Elastic constant C12 and formation energy of crystals of space group P-4m2

For 15 crystals of space group P-4m2, elastic constant C12 and formation energy were calculated with MACE-MPA-0, using MACE. The results are tabulated below.

```
crystal      C12 (GPa)  formation energy (eV/atom)
ScZnInC2         81.73                       0.464
Mn2Ni3Ag3       116.94                       0.170
Fe3Co2Pd7       146.04                      −0.050
MnFe2Co2Ni7     142.52                      −0.069
Al2GaIn3Sb6      20.02                      −0.136
InB3P4           36.28                      −0.163
Mg3Cu8Pd         57.75                      −0.167
Al2Ga2Sb3P       25.37                      −0.197
Ga3CuP2Se2       31.83                      −0.455
HfNbSe4          88.40                      −0.690
La2MoSbTe2       47.49                      −0.720
ScInN2           63.39                      −0.790
La2MoSbSe2       66.51                      −1.019
La2MoSbS2        83.29                      −1.155
HfNbO4          249.40                      −3.059
```

- At the top of the formation energy range is ScZnInC2 with 0.464 eV/atom. At the bottom is HfNbO4 with −3.059 eV/atom.
- Sorting by formation energy gives no recognisable pattern in elastic constant C12.
- In the series La2MoSbS2 −1.155 eV/atom, La2MoSbSe2 −1.019 eV/atom, La2MoSbTe2 −0.720 eV/atom, each step down the group gives a higher value of formation energy.